Calculated minimum optical phonon frequency, shear modulus and bulk modulus of crystals of space group Cm

The table below lists the minimum optical phonon frequency, shear modulus and bulk modulus of 13 crystals of space group Cm. All values were calculated with PET-OMat-S in UPET.

| crystal | min. optical phonon at Γ (cm⁻¹) | shear modulus (GPa) | bulk modulus (GPa) |
|---|---|---|---|
| Mg2ZnHg2Te5 | 23 | 13.85 | 35.0 |
| Mg3Cd4Te6Se | 30 | 12.95 | 35.4 |
| Na2Au2GePb | 39 | 14.87 | 40.1 |
| Nb3Co6AgW3 | 69 | 94.44 | 208.6 |
| HfIn2GeO7 | 77 | 38.90 | 116.7 |
| Nb3W3C5 | 78 | 141.36 | 211.0 |
| Al6SbN5 | 81 | 65.05 | 98.4 |
| Hf2CoNi3Si4 | 87 | 69.84 | 176.0 |
| Al3NiCu3 | 103 | 41.12 | 131.3 |
| YSc4B2N7 | 114 | 64.75 | 117.4 |
| Co4NiRh | 119 | 90.56 | 160.0 |
| Nb3WC2 | 129 | 100.94 | 229.8 |
| ZrTi6C2N5 | 169 | 165.30 | 251.2 |

At the upper end of the minimum optical phonon frequency values is ZrTi6C2N5, with 169 cm⁻¹. At the lower end is Mg2ZnHg2Te5, with 23 cm⁻¹. In most cases, a higher minimum optical phonon frequency goes together with a higher bulk modulus. Comparing YSc4B2N7 with Nb3Co6AgW3 shows an exception. The minimum optical phonon frequency of YSc4B2N7 is higher (114 cm⁻¹ against 69 cm⁻¹), while its bulk modulus is lower (117.4 GPa against 208.6 GPa). The minimum optical phonon frequency of HfIn2GeO7 (77 cm⁻¹) is close to that of Nb3W3C5 (78 cm⁻¹), but the bulk modulus is clearly different, at 116.7 GPa against 211.0 GPa. The mean minimum optical phonon frequency is 125 cm⁻¹ for the 3 crystals that contain carbon, and 74 cm⁻¹ for all the others.